### Computed minimum direct gap and mean nearest-neighbour distance for films that contain titanium

For 10 films that contain titanium, the minimum direct gap and mean nearest-neighbour distance were calculated with LDA using Quantum ESPRESSO 7.5 and are given below.

```
crystal,crystal structure,film,minimum direct gap (eV),mean nearest-neighbour distance (Å)
ZrTiO4(100),I-4m2,3.9 Å,3.935,1.8844
HfTiO4(100),P-42_1m,4.7 Å,3.731,1.8375
TiO2(010),Pnma,7.4 Å,3.396,1.7975
Sc2TiSiO7(010),Cm,4.3 Å,3.335,1.7597
Sr2HfTiO6(100),I4/m,11.1 Å,3.101,2.0264
SrTiO3(100),I4/mcm,10.9 Å,2.585,1.9704
Hf3Ti2O10(100),–,"9 Å, Ti at the surface",1.547,1.9639
TiSiO4(010),Cmmm,6.2 Å,1.410,1.7693
Ti3O5(001),Cmcm,4.9 Å,0.785,1.8392
Ti3S2O4(001),–,"9 Å, S at the surface",0.518,1.9115
```

Within this set, knowing the minimum direct gap of a crystal says little about its mean nearest-neighbour distance. In this set, Ti3S2O4(001) has the smallest minimum direct gap, 0.518 eV, and ZrTiO4(100) the largest, 3.935 eV.